Distance to the site's neighbours and density of states near the Fermi level computed for point defects in crystals that contain tin

Calculated values of distance to the site's neighbours and density of states near the Fermi level for 12 point defects in crystals that contain tin follow. Method: r2SCAN, program: unnamed code.

<table>
<tr><th>crystal</th><th>crystal structure</th><th>defect</th><th>mean distance to neighbours (Å)</th><th>DOS within 0.4 eV of the Fermi level (states/eV per atom)</th></tr>
<tr><td>Nb3Sn</td><td>Pm-3n</td><td>Ga-doped, cell of 32 atoms</td><td>2.8833</td><td>1.11</td></tr>
<tr><td>La5Sn3</td><td>P6_3/mcm</td><td>16.7% Ga</td><td>3.5297</td><td>0.91</td></tr>
<tr><td>TaSn2</td><td>I4/mcm</td><td>Al-doped, cell of 24 atoms</td><td>3.3725</td><td>0.46</td></tr>
<tr><td>Ni3Au3Sn2</td><td>R-3m</td><td>16.7% Zn</td><td>2.6284</td><td>0.44</td></tr>
<tr><td>AuSn</td><td>NiAs type</td><td>Be-doped, cell of 32 atoms</td><td>2.7358</td><td>0.33</td></tr>
<tr><td>Cu3AuSn4</td><td>P-3m1</td><td>6.25% Ge</td><td>2.6776</td><td>0.30</td></tr>
<tr><td>Cu3Sn</td><td>P6_3/mmc</td><td>8.33% Mn</td><td>2.7277</td><td>0.27</td></tr>
<tr><td>Sn</td><td>diamond</td><td>Ni-doped, cell of 32 atoms</td><td>2.4675</td><td>0.27</td></tr>
<tr><td>NaLiSn4As4</td><td>P2/m</td><td>Ga-doped, cell of 30 atoms</td><td>2.4177</td><td>0.23</td></tr>
<tr><td>CuSn2Sb3</td><td>Cc</td><td>Ga-doped, cell of 36 atoms</td><td>2.6899</td><td>0.17</td></tr>
<tr><td>Si4Sn3</td><td>R3m</td><td>12.5% Al</td><td>2.6111</td><td>0.17</td></tr>
<tr><td>Si4GeSn2C5</td><td>Cm</td><td>B-doped, cell of 36 atoms</td><td>1.7521</td><td>0.02</td></tr>
</table>

Of all entries, Ga-doped Nb3Sn reaches the highest density of states near the Fermi level (1.11 states/eV per atom), while B-doped Si4GeSn2C5 has the lowest (0.02 states/eV per atom). A larger distance to the site's neighbours tends to go with a higher density of states near the Fermi level in this set. The trend breaks for Cu3Sn with 8.33% Mn and Ni3Au3Sn2 with 16.7% Zn. Although the distance to the site's neighbours of Cu3Sn with 8.33% Mn is larger, at 2.7277 Å against 2.6284 Å, its density of states near the Fermi level of 0.27 states/eV per atom is lower than the 0.44 states/eV per atom of Ni3Au3Sn2 with 16.7% Zn.